Calculated formation energy, mean nearest-neighbour distance and band gap of crystals of space group Cm

Quantum ESPRESSO 7.5 calculations with LDA provided the formation energy, mean nearest-neighbour distance and band gap of the 7 crystals of space group Cm in the table. Compared with measurement, the band gaps from LDA are typically too small.

| crystal | formation energy (eV/atom) | mean nearest-neighbour distance (Å) | band gap (eV) |
|---|---|---|---|
| Ga3AlAs4 | -0.3412 | 2.428 | 0.63 |
| AlGa3P4 | -0.4486 | 2.334 | 1.32 |
| AlGa2P3 | -0.4726 | 2.338 | 1.41 |
| NiPt5Si2Ge2 | -0.5527 | 2.437 | 0.00 |
| Ba2Mg4Sb3As | -0.8469 | 2.887 | 0.73 |
| SiGeN2O | -1.4194 | 1.700 | 3.68 |
| Mg2TiSn3O10 | -2.4869 | 1.964 | 2.77 |

The mean nearest-neighbour distance is largest for Ba2Mg4Sb3As, at 2.887 Å, and smallest for SiGeN2O, at 1.700 Å. The mean nearest-neighbour distance tends to fall as the band gap rises across the table. AlGa2P3 departs from this tendency: its band gap is larger than that of AlGa3P4 (1.41 eV against 1.32 eV), yet its mean nearest-neighbour distance is larger (2.338 Å against 2.334 Å).